This table contains calculated formation energy and volume per atom for 12 crystals of three elements. Method: PBE. Code: VASP 6.6.1. Mean atomic mass: computed from the formula, independent of the calculations.

```
crystal            formation energy (eV/atom)  mean atomic mass (u)  volume per atom (Å³)
LiAsO3 (R-3)                            −1.58                 25.97                  10.0
Zr3Hf5Si8 (C2)                          −0.86                 86.93                  17.3
Eu3FeO (Pm-3m)                          −0.77                105.54                  24.1
IrBiO3 (P4mm)                           −0.59                 89.84                  13.3
Tb4Ni3Bi8 (P-4m2)                       −0.49                165.58                  25.9
Nb2Cr4Si5 (Ibam)                        −0.47                 48.57                  13.1
Er3Mn3Sb4 (Fdd2)                        −0.37                115.36                  23.2
TiCoSn (P6_3/mmc)                       −0.31                 75.17                  15.7
Os4Si3Ge (R3)                           −0.23                114.73                  14.1
TmTa4Mn8 (I4/mmm)                       −0.07                102.48                  14.5
PrCr4C4 (P4_2/n)                         0.02                 44.10                  10.6
In3CuSn (Cm)                             0.08                105.34                  24.2
```

No clear relation between formation energy and mean atomic mass appears in this table. Extremes of formation energy: maximum 0.08 eV/atom (In3CuSn), minimum −1.58 eV/atom (LiAsO3). Averaged over the 3 crystals that contain oxygen, the formation energy is −0.98 eV/atom. The average over the others is −0.30 eV/atom.